**Crystals that contain sulfur: band gaps**

We calculated the band gaps of 11 crystals that contain sulfur with LDA, using GPAW 26.7.0, and collected the results in the table. The crystal structures were relaxed beforehand with another method, r2SCAN+D3(BJ). The mean atomic mass column needs no calculation of the crystal. The formula fixes it.

```json
[
  {"crystal": "BeS (zinc blende)", "mean atomic mass (u)": 20.5, "band gap (eV)": 3.83},
  {"crystal": "Hg2SO4 (P2/c)", "mean atomic mass (u)": 71.0, "band gap (eV)": 1.92},
  {"crystal": "H2C3S2 (P2_1/c)", "mean atomic mass (u)": 14.6, "band gap (eV)": 1.23},
  {"crystal": "SnSeS (Cm)", "mean atomic mass (u)": 76.6, "band gap (eV)": 0.71},
  {"crystal": "Sn3Se4S2 (P3m1)", "mean atomic mass (u)": 81.8, "band gap (eV)": 0.52},
  {"crystal": "In4Se3S (C2/m)", "mean atomic mass (u)": 91.0, "band gap (eV)": 0.33},
  {"crystal": "Hf2TeSeS2 (P-1)", "mean atomic mass (u)": 104.6, "band gap (eV)": 0.25},
  {"crystal": "TiS2 (CdI2 type)", "mean atomic mass (u)": 37.3, "band gap (eV)": 0.00},
  {"crystal": "TaWSe2S2 (Pm)", "mean atomic mass (u)": 97.8, "band gap (eV)": 0.00},
  {"crystal": "NbW3Se6S2 (P3m1)", "mean atomic mass (u)": 98.5, "band gap (eV)": 0.00},
  {"crystal": "ReTeS (R3m)", "mean atomic mass (u)": 115.3, "band gap (eV)": 0.00}
]
```

In most cases a crystal with a larger band gap than another has a lower mean atomic mass. Not every pair follows this. For In4Se3S and TiS2 the band gap is 0.33 eV and 0.00 eV, and the mean atomic mass is 91.0 u and 37.3 u, so In4Se3S has the larger band gap but the higher mean atomic mass. Likewise, Hf2TeSeS2 has a larger band gap than TaWSe2S2 (0.25 eV and 0.00 eV), while its mean atomic mass is higher (104.6 u and 97.8 u). Averaged over the 6 crystals that contain selenium, the band gap is 0.30 eV. The remaining crystals average 1.40 eV.